What follows is a table of surface energy and minimum direct gap for 8 films that contain copper, computed with PBEsol in the unnamed plane-wave code.

```
crystal,crystal structure,film,surface energy (J/m²),minimum direct gap (eV)
ScIn2Cu3O6(010),C2/m,14.8 Å,1.0,0.69
In2CuAgTe2Se2(100),C2,15.2 Å,0.5,0.78
CuAsS(100),Pnma,5.6 Å,0.5,0.35
Cu2SiS3(110),Cmc2_1,5.4 Å,0.4,1.15
CuBiS2(100),Pnma,6.2 Å,0.3,0.72
CuI(110),zinc blende,10.6 Å,0.2,1.59
CuAgI2(11-20),P3m1,4.3 Å,0.1,2.12
CuCl(110),zinc blende,11.2 Å,-0.1,1.55
```

- By and large, the surface energy is lower for crystals whose minimum direct gap is larger.
- Not every crystal follows the trend. For ScIn2Cu3O6(010) the minimum direct gap is 0.69 eV, larger than the 0.35 eV of CuAsS(100), and still its surface energy (1.0 J/m²) is higher than that of CuAsS(100) (0.5 J/m²).
- Of all entries, ScIn2Cu3O6(010) shows the highest surface energy, 1.0 J/m², and CuCl(110) the lowest, -0.1 J/m².